Calculated band gap and net spin moment per atom of crystals of space group R3 that contain oxygen

The band gap and net spin moment per atom of 6 crystals of space group R3 that contain oxygen appear in the table that follows. They come from calculations with HSE06, carried out in VASP. All geometries were taken from earlier relaxations with r2SCAN. The mean atomic mass listed here is fixed by the formula and is not part of the computed data.

\begin{tabular}{lrrr}
\hline
crystal & band gap (eV) & net moment per atom (μB) & mean atomic mass (u) \\
\hline
Sc2TiInO6 & 0.000 & 0.1 & 35 \\
VIn3O6 & 1.819 & 0.2 & 49 \\
TiV2RuO6 & 1.738 & 0.4 & 35 \\
Fe3SO6 & 0.000 & 0.4 & 30 \\
AlFeBi2O6 & 3.080 & 0.5 & 60 \\
Ti2FeNiO6 & 1.942 & 0.6 & 31 \\
\hline
\end{tabular}

As a general tendency, where the net spin moment per atom is larger, the band gap is larger too. This does not hold for every pair. Although the net spin moment per atom of Fe3SO6 (0.4 μB) is larger than that of VIn3O6 (0.2 μB), the band gap of Fe3SO6 is smaller: 0.000 eV against 1.819 eV. Of all the crystals listed, Ti2FeNiO6 has the largest net spin moment per atom (0.6 μB) and Sc2TiInO6 the smallest (0.1 μB).